For 8 crystals of two elements I calculated the mean nearest-neighbour distance and density of states near the Fermi level with PBEsol, using VASP 6.6.1, and collected the results below.

| crystal | mean nearest-neighbour distance (Å) | DOS within 0.2 eV of the Fermi level (states/eV per atom) |
|---|---|---|
| Fe3Co (Pmma) | 2.4212 | 0.646 |
| LaAl2 (cubic Laves) | 3.0138 | 0.642 |
| TaGa3 (Cu3Au type) | 2.8124 | 0.638 |
| Ni2Sn (P6_3/mmc) | 2.4968 | 0.607 |
| RbHg2 (Imma) | 3.2549 | 0.557 |
| Al4Rh3 (I4/mmm) | 2.5276 | 0.382 |
| LuO2 (P4/nmm) | 2.2722 | 0.329 |
| ZrSe2 (I4_1/amd) | 2.6478 | 0.118 |

Density of states near the Fermi level and mean nearest-neighbour distance show no clear connection in this set of crystals. The highest density of states near the Fermi level belongs to Fe3Co (0.646 states/eV per atom), the lowest to ZrSe2 (0.118 states/eV per atom).